## Crystals of space group I-4, electronic permittivity and Poisson's ratio

Below are electronic permittivity and Poisson's ratio of 7 crystals of space group I-4, calculated with PBEsol using VASP.

```
crystal    electronic relative permittivity  Poisson's ratio
Mg2SiSnN4                             5.223            0.284
BPS4                                  6.615            0.209
ZrSnS4                                6.138            0.269
YPS4                                  7.295            0.264
ZnGa2Se4                              8.027            0.245
SrW2PbO8                              4.368            0.328
Al2CuAgS4                             6.547            0.349
```

At 0.349, the Poisson's ratio of Al2CuAgS4 is the highest here. The Poisson's ratio of BPS4, 0.209, is the lowest. Where the electronic permittivity is higher, the Poisson's ratio is mostly lower. Al2CuAgS4 breaks the pattern relative to Mg2SiSnN4, with a higher electronic permittivity (6.547 vs 5.223) but a higher Poisson's ratio (0.349 vs 0.284). Similar electronic permittivity does not mean similar Poisson's ratio: BPS4 and Al2CuAgS4 have 6.615 and 6.547, but 0.209 and 0.349.